## Crystals of three elements and their effective electron mass and minimum direct gap

Listed here are 10 crystals of three elements together with their effective electron mass and minimum direct gap. The calculations used PBEsol+D3 as implemented in GPAW 26.7.0. The structures used here had earlier been relaxed with r2SCAN. The mean atomic mass follows directly from each formula and is not a result of the calculations.

| crystal | electron mass (mₑ) | minimum direct gap (eV) | mean atomic mass (u) |
|---|---|---|---|
| AlGa2As3 (Cm) | 0.05 | 0.8 | 65 |
| Ga5As3P2 (Imm2) | 0.06 | 0.9 | 64 |
| MgZn5Te6 (Pmm2) | 0.09 | 1.3 | 93 |
| Zn5Cd3S8 (P3m1) | 0.16 | 1.1 | 58 |
| Al2CdTe4 (I-4) | 0.17 | 1.6 | 97 |
| Zn3BeS4 (P3m1) | 0.20 | 2.5 | 42 |
| AlGa2N3 (Imm2) | 0.21 | 2.5 | 35 |
| Al2CdS4 (I-4) | 0.26 | 2.8 | 42 |
| LiMgSb (P6_3mc) | 0.26 | 1.2 | 51 |
| Na2HgS2 (I4/mmm) | 0.34 | 1.8 | 62 |

Na2HgS2 and AlGa2As3 mark the two ends of the range in effective electron mass, with 0.34 mₑ and 0.05 mₑ. Crystals with a larger minimum direct gap mostly have a larger effective electron mass as well. Compare Zn3BeS4 with LiMgSb. Zn3BeS4 has the larger minimum direct gap, 2.5 eV against 1.2 eV, and still its effective electron mass of 0.20 mₑ is smaller than the 0.26 mₑ of LiMgSb. The 3 crystals that contain gallium have a mean effective electron mass of 0.11 mₑ, the others one of 0.21 mₑ.